# Single layers and their calculated density of states near the Fermi level and work function

For 7 single layers, the density of states near the Fermi level and work function were calculated with PBE, using VASP, and the results are collected in the table. All calculations start from structures that were relaxed earlier with LDA.

```
crystal    DOS within 0.2 eV of the Fermi level (states/eV per atom)  work function (eV)
TiTa3Se8                                                       0.421               4.889
Ta3NbSe8                                                       0.407               4.822
VPS4                                                           0.396               5.006
Ta3VSe8                                                        0.390               4.772
In2GeTe3S                                                      0.282               4.926
Ti2Se3S                                                        0.247               5.306
Ta3MoSe8                                                       0.230               4.724
```

In the density of states near the Fermi level column, the top value is found for TiTa3Se8 and the bottom value for Ta3MoSe8, 0.421 states/eV per atom and 0.230 states/eV per atom respectively. Sorting by work function does not put the density of states near the Fermi level values into any recognisable order.